Crystals that contain niobium, calculated mean nearest-neighbour distance, minimum direct gap and density

Calculated mean nearest-neighbour distance, minimum direct gap and density of 6 crystals that contain niobium (PBEsol, GPAW).

```
crystal,structure,mean nearest-neighbour distance (Å),minimum direct gap (eV),density (g/cm³)
KNbSe2,P6_3/mmc,2.7525,1.236,5.4
Ta3NbO10,Cm,1.9280,1.872,6.8
NbPO5,P4/nmm,1.6016,3.557,4.0
NbNO,I4_1md,1.9288,1.399,5.3
NaHfNbPbO6,F-43m,2.1583,2.595,7.5
YNbSi2O8,I-4,1.7457,2.804,5.1
```

- Of all entries, NbPO5 has the largest minimum direct gap and KNbSe2 the smallest minimum direct gap, at 3.557 eV and 1.236 eV.
- As the minimum direct gap rises, the mean nearest-neighbour distance mostly falls.
- The trend does not hold for NaHfNbPbO6 and Ta3NbO10. NaHfNbPbO6 has the larger minimum direct gap, 2.595 eV against 1.872 eV, but its mean nearest-neighbour distance is larger, 2.1583 Å against 1.9280 Å.